**Crystals that contain zirconium: calculated transverse speed of sound, mean nearest-neighbour distance and Poisson's ratio**

We calculate the transverse speed of sound, mean nearest-neighbour distance and Poisson's ratio of 21 crystals that contain zirconium with MACE-MPA-0 in MACE, and the table below gives the results.

```
crystal             structure  transverse speed of sound (km/s)  mean nearest-neighbour distance (Å)  Poisson's ratio
BaZrAl4Si4               P2/m                              3.13                               2.5738            0.287
ZrNbCN                 P4/mmm                              4.40                               2.2618            0.286
Zr4Ti2NbN7               R-3m                              4.28                               2.2256            0.293
Mg4ZrSnO8               F-43m                              3.70                               2.0276            0.307
ZrHf3N4                  Cmmm                              3.28                               2.2544            0.295
MgZrS3                     Cm                              2.55                               2.4979            0.109
ZrHf3Si4                   Pc                              3.42                               2.5662            0.229
ZrHf4Ti3O4                 Cm                              2.64                               2.2073            0.328
Zr2Sn2SeS7                 Cm                              2.26                               2.5914            0.261
Zr4MnAl7                 Amm2                              3.82                               2.7286            0.247
ZrHfTiNbO8                 Pm                              2.64                               2.0097            0.349
ZrNbVN3                  I4mm                              3.71                               2.1056            0.343
Li2ZrNiO4                C2/m                              3.34                               2.0834            0.264
ZrTaSi2                  R-3m                              3.18                               2.5948            0.250
ZrHfSi2                    Pm                              3.64                               2.5778            0.224
ZrTiSi2                  Pmmm                              2.87                               2.6810            0.343
Sr3ZrTiRuO9              P3m1                              3.70                               2.1393            0.289
PbZrO3       cubic perovskite                              3.09                               2.2778            0.301
ZrV3N4                   Cmmm                              3.72                               2.0792            0.333
ZrVN                   Pmn2_1                              3.07                               2.0711            0.347
ZrHfNb2O8                C222                              2.36                               2.0663            0.390
```

Zr2Sn2SeS7 gives the lowest transverse speed of sound we find in this table, 2.26 km/s, while ZrNbCN gives the highest transverse speed of sound, 4.40 km/s. The transverse speed of sound does not follow the Poisson's ratio in any clear way in this set.

Calculations of this kind do not show whether all of these crystals can be made, and some exist only on paper.